This table holds calculated minimum optical phonon frequency, Fermi velocity, maximum zone-centre phonon frequency without LO shift and density for 7 crystals of three elements. The method is PBEsol, and the program is VASP.

| crystal | structure | min. optical phonon at Γ (cm⁻¹) | mean Fermi velocity (×10⁵ m/s) | max. phonon at Γ, no LO shift (cm⁻¹) | density (g/cm³) |
|---|---|---|---|---|---|
| CaCuO2 | P4/mmm | 120.4 | 6.715 | 603.3 | 4.883 |
| CoNi2Si | Heusler | 185.9 | 2.169 | 298.6 | 8.097 |
| InNiSb2 | P-4m2 | 51.6 | 5.189 | 276.4 | 6.324 |
| Zr2AgPt | P4/mmm | 63.9 | 3.800 | 199.9 | 10.701 |
| ScZnSb | half-Heusler | 127.4 | 4.820 | 192.5 | 5.919 |
| InNi2Sb | Heusler | 74.8 | 4.731 | 153.1 | 9.391 |
| CuAu2Sn | Heusler | 79.9 | 9.239 | 129.1 | 13.845 |

A higher density tends to go with a lower maximum zone-centre phonon frequency without LO shift. Compare CoNi2Si with ScZnSb. With 8.097 g/cm³, CoNi2Si has the higher density (against 5.919 g/cm³), yet its maximum zone-centre phonon frequency without LO shift of 298.6 cm⁻¹ is higher than the 192.5 cm⁻¹ of ScZnSb. Density ranges from 4.883 g/cm³ for CaCuO2 to 13.845 g/cm³ for CuAu2Sn.